### Computed minimum direct gaps across crystals that contain magnesium

So far, 9 crystals that contain magnesium have been calculated with QSGW in VASP 6.6.1, and their minimum direct gaps are listed in the table. As input, the calculations used structures previously relaxed with r2SCAN. The mean atomic mass is not a calculated result but follows from the formula.

| crystal | structure | minimum direct gap (eV) | mean atomic mass (u) |
|---|---|---|---|
| Ca2MgO3 | P-3m1 | 7.795 | 25 |
| MgTe | wurtzite | 4.430 | 76 |
| Mg2SeS | P-4m2 | 5.144 | 40 |
| Mg2TaAlO6 | Fm-3m | 4.323 | 35 |
| MgMoN2 | P6_3/mmc | 2.385 | 37 |
| MgTe | NiAs type | 3.433 | 76 |
| MgWN2 | P6_3/mmc | 2.537 | 59 |
| MgF2 | rutile | 13.777 | 21 |
| MgO | rock salt | 8.954 | 20 |

Looking across the table, mean atomic mass tends to fall as minimum direct gap rises, although the trend is not strict. Against this trend, MgTe (wurtzite) has a larger minimum direct gap than MgMoN2 (4.430 eV and 2.385 eV), but its mean atomic mass of 76 u is higher than the 37 u of MgMoN2. Ranked by minimum direct gap, MgF2 stands at the top with 13.777 eV and MgMoN2 at the bottom with 2.385 eV.